Table of mean nearest-neighbour distance and surface energy for films that contain indium

Using UPET and PET-OMAD-S, we obtained the mean nearest-neighbour distance and surface energy of 12 films that contain indium, listed in the table that follows.

<table>
<tr><th>crystal</th><th>crystal structure</th><th>film</th><th>mean nearest-neighbour distance (Å)</th><th>surface energy (J/m²)</th></tr>
<tr><td>GaInN2(110)</td><td>I-42d</td><td>5.1 Å</td><td>1.93</td><td>1.656</td></tr>
<tr><td>ScInO3(001)</td><td>C2/m</td><td>19.7 Å</td><td>2.07</td><td>0.816</td></tr>
<tr><td>YScInN3(11-20)</td><td>P3m1</td><td>6.7 Å</td><td>2.14</td><td>1.978</td></tr>
<tr><td>YSc3InN5(010)</td><td>Imm2</td><td>6.9 Å</td><td>2.22</td><td>1.116</td></tr>
<tr><td>Al2Ga2InP5(100)</td><td>Imm2</td><td>3.9 Å</td><td>2.31</td><td>0.739</td></tr>
<tr><td>GaInAsP(11-20)</td><td>P3m1</td><td>4.1 Å</td><td>2.38</td><td>0.542</td></tr>
<tr><td>Ga2In3P5(100)</td><td>I-4m2</td><td>4.0 Å</td><td>2.39</td><td>0.628</td></tr>
<tr><td>Ga2In2AsP3(11-20)</td><td>R3m</td><td>6.1 Å</td><td>2.41</td><td>0.680</td></tr>
<tr><td>GaIn2AsP2(010)</td><td>Imm2</td><td>18.4 Å</td><td>2.44</td><td>0.712</td></tr>
<tr><td>AlIn5As6(010)</td><td>Cm</td><td>12.7 Å</td><td>2.56</td><td>0.521</td></tr>
<tr><td>In2SbAs(11-20)</td><td>R3m</td><td>4.5 Å</td><td>2.65</td><td>0.394</td></tr>
<tr><td>InSb(110)</td><td>zinc blende</td><td>11.5 Å</td><td>2.81</td><td>0.424</td></tr>
</table>

The mean nearest-neighbour distance and the surface energy largely run against each other here: a larger mean nearest-neighbour distance usually comes with a lower surface energy. GaIn2AsP2(010) and GaInAsP(11-20) run against this pattern. GaIn2AsP2(010) has the larger mean nearest-neighbour distance (2.44 Å vs. 2.38 Å), and still its surface energy, 0.712 J/m², is higher than the 0.542 J/m² found for GaInAsP(11-20). The mean surface energy is 1.583 J/m² among the 3 entries that contain nitrogen and 0.606 J/m² among those that do not.